Computed density of states near the Fermi level, change in volume per atom and distance to the site's neighbours for point defects in crystals that contain indium

Using Quantum ESPRESSO at the PBEsol level, I obtained the density of states near the Fermi level, change in volume per atom and distance to the site's neighbours for 18 point defects in crystals that contain indium, as tabulated below.

```
crystal     crystal structure                                            defect  DOS within 0.4 eV of the Fermi level (states/eV per atom)  change in volume (%)  mean distance to neighbours (Å)
InBi                   P4/nmm                                            25% Ge                                                      0.382                 −2.27                           3.4384
LaIn5Rh                P4/mmm                        Pb-doped, cell of 28 atoms                                                      0.426                  0.67                           3.3245
In                        hcp                                          2.78% Cd                                                      0.476                 −0.80                           3.2792
Zr2InC               P6_3/mmc                                            25% Al                                                      0.353                 −1.35                           3.1791
Na3In2Ag                Fd-3m                        Cd-doped, cell of 24 atoms                                                      0.349                  1.77                           3.0007
InAg3Au                   R3m  25% Hg, +1.5% biaxial strain in the (0001) plane                                                      0.306                  0.84                           2.9567
Nb3In                   Pm-3n                        Hg-doped, cell of 32 atoms                                                      1.291                 −0.19                           2.9373
GaInTe2                  R-3m                        Zn-doped, cell of 28 atoms                                                      0.322                 −1.90                           2.8970
InAg3              Cu3Au type                        Zn-doped, cell of 32 atoms                                                      0.304                 −1.08                           2.8684
Ga2InAu2             P6_3/mmc                                            25% Cd                                                      0.346                  3.02                           2.8216
RbIn6Au4                P-6m2                                          12.5% Cu                                                      0.330                 −1.50                           2.8208
KGa2In2                I4/mmm                                            25% Al                                                      0.314                  1.27                           2.7853
In2TeSe                  R-3m                                           14.3% P                                                      0.426                 −1.42                           2.7793
In7Pd3                  Im-3m                        Sn-doped, cell of 40 atoms                                                      0.220                  0.11                           2.7325
GaIn2SbAs2               P3m1                        Hg-doped, cell of 24 atoms                                                      0.142                  0.86                           2.6473
InPd2Sb                P4/mmm                                            25% Al                                                      0.347                 −3.09                           2.6200
Al2In2PN3                Pmm2                                          16.7% Ge                                                      0.261                  9.62                           2.3968
InN                 rock salt                        Sb-doped, cell of 32 atoms                                                      0.073                  1.62                           2.3369
```

I observe a tendency for the density of states near the Fermi level to increase along with the distance to the site's neighbours, with some exceptions. An exception: InAg3Au with 25% Hg has a larger distance to the site's neighbours than In2TeSe with 14.3% P (2.9567 Å against 2.7793 Å), yet its density of states near the Fermi level of 0.306 states/eV per atom is lower than the 0.426 states/eV per atom of In2TeSe with 14.3% P. For InAg3Au with 25% Hg and Hg-doped Nb3In, the densities of states near the Fermi level (0.306 states/eV per atom and 1.291 states/eV per atom) differ clearly, although the distances to the site's neighbours (2.9567 Å and 2.9373 Å) are nearly the same.